A table of computed minimum optical phonon frequency, maximum zone-centre phonon frequency without LO shift and formation energy for crystals of three elements

The table lists 19 crystals of three elements with their minimum optical phonon frequency, maximum zone-centre phonon frequency without LO shift and formation energy. We calculated these values with PET-MAD-S 1.6+D3(BJ), using UPET.

```
crystal    structure  min. optical phonon at Γ (cm⁻¹)  max. phonon at Γ, no LO shift (cm⁻¹)  formation energy (eV/atom)
InB7N8            Cm                               33                                  1453                     -0.9976
Si3C3N8         R-3m                             -533                                  1017                      0.2198
Hf3Si3N8          C2                               65                                   949                     -1.4612
YGa2N3         P-3m1                              -86                                   673                     -0.7699
Al2SeS          P3m1                               22                                   456                     -0.9262
AuAsF4          Cmmm                             -271                                   446                     -1.3602
AuSbF4          Cmmm                             -245                                   430                     -1.5512
AuBiF4          Cmmm                             -189                                   430                     -1.6721
AlIn5P6           Pm                               50                                   417                     -0.4096
SrSiAs2        I-42d                               65                                   416                     -0.7756
Li5Br2Cl3       R-3m                               51                                   394                     -2.0461
Zr4SeS7         P3m1                               20                                   347                     -1.8540
In4SbP3         Amm2                               38                                   313                     -0.2733
GeBiTe3        P-31m                               29                                   280                     -0.2239
Zn2BrCl3        P3m1                               25                                   272                     -1.3347
LiSbBr4         R-3m                              -30                                   241                     -0.8741
Y2TeSe2        I-4m2                               23                                   225                     -1.7932
ZnCdTe2        P-4m2                               47                                   176                     -0.5453
SrPbBr4       P4/nmm                              -48                                   171                     -1.7631
```

The maximum zone-centre phonon frequency without LO shift and the formation energy show no clear relation in this table. Averaged over the 3 crystals that contain indium, the formation energy is -0.5602 eV/atom. The other crystals give a mean of -1.1707 eV/atom. A negative phonon frequency in this table corresponds to an imaginary mode. This result implies that the crystal is not stable in the given structure.